For 6 crystals of space group P-6m2 that contain carbon, we calculated the densities of states near the Fermi level with LDA, using SIESTA 5.4.2. The results are collected in the table. Note the two steps: the structures were relaxed with r2SCAN, and the properties were calculated afterwards with a different method. Keep in mind that the mean atomic mass is given by the formula. It is not an output of the calculations.

```
crystal  DOS within 0.2 eV of the Fermi level (states/eV per atom)  mean atomic mass (u)
ZrHfInC                                                      0.270                 99.14
ScZrInC                                                      0.627                 65.75
ZrTaInC                                                      0.353                 99.75
HfNbC2                                                       0.503                 73.85
ZrTiInC                                                      0.304                 66.48
ZrAlInC                                                      0.527                 61.26
```

With 0.627 states/eV per atom, the density of states near the Fermi level of ScZrInC is the highest in this table. The density of states near the Fermi level of ZrHfInC, 0.270 states/eV per atom, is the lowest. On the whole, the mean atomic mass falls as the density of states near the Fermi level rises: where the density of states near the Fermi level is higher, the mean atomic mass is mostly lower. ScZrInC and ZrAlInC go against this tendency. The density of states near the Fermi level is 0.627 states/eV per atom for ScZrInC and 0.527 states/eV per atom for ZrAlInC, so it is higher for ScZrInC, but the mean atomic mass of ScZrInC is higher: 65.75 u compared with 61.26 u.